Below are 12 point defects in crystals that contain carbon with their change in volume per atom and distance to the site's neighbours. Each value was calculated in the chgnet package with CHGNet 0.3.0.

| crystal | crystal structure | defect | change in volume (%) | mean distance to neighbours (Å) |
|---|---|---|---|---|
| ZrVCN | P3m1 | 25% P | 6.5 | 2.39 |
| TiTaC2 | R-3m | 12.5% S | 4.8 | 2.38 |
| HfSiC2 | P3m1 | 5.56% P | 3.3 | 2.35 |
| Si2C3 | R-3m | 16.7% B | 2.5 | 1.95 |
| Si3SnC4 | R3m | P-doped, −0.5% biaxial strain in the (111) plane, cell of 32 atoms | 1.7 | 2.24 |
| Si3C | C2/m | 12.5% B | 1.0 | 1.58 |
| SiC | zinc blende | 6.25% V | 0.8 | 1.96 |
| NbGeC2 | P3m1 | 8.33% Ta | 0.0 | 2.09 |
| Ti2AlC | P6_3/mmc | 25% Zn | −0.1 | 2.97 |
| TaCrMoC3 | P3m1 | 11.1% V, +1% biaxial strain in the (0001) plane | −0.3 | 2.16 |
| Hf2InC | P6_3/mmc | 25% Sn, +1.5% biaxial strain in the (0001) plane | −0.4 | 3.23 |
| Si6Ge5C | Cm | 20% P | −2.8 | 2.30 |

The largest distance to the site's neighbours belongs to Hf2InC with 25% Sn (3.23 Å). The smallest distance to the site's neighbours belongs to Si3C with 12.5% B (1.58 Å). The change in volume per atom does not follow the distance to the site's neighbours in any clear way in these data. The 6 crystals that contain silicon have a mean distance to the site's neighbours of 2.06 Å. The others have a mean of 2.54 Å.